## Calculated electron affinity, minimum direct gap and ionisation energy for films that contain sulfur

We start from 10 films that contain sulfur. For each of them the table gives the electron affinity, minimum direct gap and ionisation energy, calculated at the SCAN level with VASP 6.6.1. Keep in mind that the geometries come from a PBE relaxation carried out beforehand.

```
crystal            crystal structure                   film  electron affinity (eV)  minimum direct gap (eV)  ionisation energy (eV)
Ge4SnTe4S(11-20)                 R3m                  8.4 Å                     4.1                    1.003                   4.911
In2SeS(100)                   Pmn2_1                  8.2 Å                     4.4                    1.550                   5.977
BeCd2Se2S(010)                  Imm2                 18.4 Å                     4.1                    1.575                   5.664
CdS(10-10)                  wurtzite                 18.2 Å                     4.6                    1.612                   6.244
Cd5Te4S(11-20)                   R3m                  9.2 Å                     4.0                    1.617                   5.654
Cd2SeS(10-10)                      –  8 Å, S at the surface                     4.4                    1.813                   6.233
ZnS(10-10)                    P6_3mc                 16.7 Å                     3.9                    2.226                   6.077
Li2ScBiS4(010)                  C2/m                  7.6 Å                     3.3                    2.605                   5.875
Mg6Te2SeS3(10-10)               P31m                 19.2 Å                     3.3                    2.907                   6.191
Mg2SeS(11-20)                   P3m1                 10.3 Å                     3.0                    3.511                   6.536
```

Crystals with a larger minimum direct gap mostly have a smaller electron affinity, although this is a tendency rather than a strict rule. The tendency does not hold for CdS(10-10) and Ge4SnTe4S(11-20). The minimum direct gap of CdS(10-10) is larger, 1.612 eV against 1.003 eV, but its electron affinity, 4.6 eV, is larger than that of Ge4SnTe4S(11-20), 4.1 eV. Split the table into the 4 crystals that contain cadmium and the rest. The mean electron affinity is 4.3 eV in the first group and 3.7 eV in the second.